## Crystals of two elements and their computed Poisson's ratio, Debye temperature and Young's modulus

The values of Poisson's ratio, Debye temperature and Young's modulus below were calculated, not measured. They cover 15 crystals of two elements and were obtained with HSE06 in the unnamed code.

| crystal | Poisson's ratio | elastic Debye temperature (K) | Young's modulus (GPa) |
|---|---|---|---|
| TaC (rock salt) | 0.22 | 610 | 600.4 |
| ZrC (rock salt) | 0.19 | 734 | 436.2 |
| Ir3Ge (I4/mcm) | 0.31 | 370 | 361.8 |
| RuSn2 (I4/mcm) | 0.28 | 343 | 190.7 |
| In2Ru (P4/mmm) | 0.27 | 324 | 161.4 |
| TiCu2 (P6/mmm) | 0.31 | 405 | 158.4 |
| TaNb5 (F-43m) | 0.37 | 297 | 144.9 |
| PdGe (Pnma) | 0.34 | 310 | 135.4 |
| SrO (NiAs type) | 0.27 | 397 | 122.3 |
| MgSe (rock salt) | 0.22 | 397 | 111.0 |
| Y2C (R-3m) | 0.27 | 331 | 93.8 |
| FeSn (CsCl type) | 0.41 | 247 | 89.8 |
| BiSb7 (R3m) | 0.22 | 195 | 59.5 |
| K2O (antifluorite) | 0.30 | 290 | 36.9 |
| Zn2Sn (antifluorite) | 0.42 | 146 | 25.9 |

Where the Young's modulus is higher, the Debye temperature is usually higher too. One exception involves In2Ru and MgSe. Of the two, In2Ru has the higher Young's modulus, 161.4 GPa to 111.0 GPa. Its Debye temperature, at 324 K, is lower than the 397 K of MgSe.